## Table of volume per atom and density: crystals that contain arsenic

Calculated with PBE+D3(BJ) in the unnamed code: volume per atom and density of 14 crystals that contain arsenic. Mean atomic masses come from the formulas, not from the calculations.

| crystal | volume per atom (Å³) | density (g/cm³) | mean atomic mass (u) |
|---|---|---|---|
| As2SeS2 (Cm) | 21.33 | 4.560 | 58.59 |
| Sb2As2Te3S3 (C2/m) | 25.52 | 5.676 | 87.23 |
| Ga2In2AsN3 (P3m1) | 16.17 | 6.241 | 60.75 |
| TaAsBr8 (P2/m) | 29.75 | 4.997 | 89.51 |
| Sb2AsI2Cl (Pmc2_1) | 30.88 | 5.447 | 101.28 |
| AsPH8F2 (Cm) | 24.06 | 0.874 | 12.66 |
| Cd2AsI (P3m1) | 33.16 | 5.342 | 106.66 |
| As8Te9 (R-3m) | 26.13 | 6.535 | 102.81 |
| Al2B2AsPN2 (Pmm2) | 14.48 | 3.002 | 26.19 |
| Al3B5As8 (P3m1) | 16.41 | 4.644 | 45.90 |
| BiAsTe2Se (R3m) | 28.39 | 7.231 | 123.61 |
| Hg2AsCl (R3m) | 30.39 | 6.989 | 127.89 |
| Al4B4AsP3N4 (P-6m2) | 14.28 | 2.726 | 23.44 |
| TiAsCl (P3m1) | 20.46 | 4.281 | 52.75 |

As a rule, where the volume per atom is larger, the mean atomic mass is higher too. Against the trend, AsPH8F2 has a larger volume per atom than Ga2In2AsN3, 24.06 Å³ against 16.17 Å³, and a mean atomic mass that is lower, 12.66 u against 60.75 u. Likewise, Sb2AsI2Cl does not follow the rule when set against BiAsTe2Se. Its volume per atom is larger (30.88 Å³ against 28.39 Å³), but its mean atomic mass is lower (101.28 u against 123.61 u).